The mean nearest-neighbour distance, electron affinity, minimum direct gap and surface energy of 6 films that contain tantalum were calculated with the unnamed code at the r2SCAN+rVV10 level and are collected in the table.

```
crystal,crystal structure,film,mean nearest-neighbour distance (Å),electron affinity (eV),minimum direct gap (eV),surface energy (J/m²)
YTaO4(110),C2/c,14.2 Å,1.9553,1.057,4.50,1.4
LiTaO3(11-20),R3c,5.2 Å,1.8594,2.162,4.43,1.4
SrTa2O6(10-11),P-31m,10.4 Å,1.9663,2.613,4.92,0.9
TaInO4(001),P2/c,7.8 Å,1.9292,3.690,3.21,1.8
TaGaO4(010),P2/c,16.7 Å,1.9017,4.099,3.84,1.7
TaVO5(010),P2_1/m,5.6 Å,1.7629,4.803,2.62,0.7
```

Crystals with a larger minimum direct gap tend to have a smaller electron affinity. Compare SrTa2O6(10-11) and YTaO4(110): 4.92 eV against 4.50 eV for the minimum direct gap, but 2.613 eV against 1.057 eV for the electron affinity, so the electron affinity of SrTa2O6(10-11) is larger despite its larger minimum direct gap. At the top end, SrTa2O6(10-11) reaches a minimum direct gap of 4.92 eV, and at the bottom end TaVO5(010) has 2.62 eV.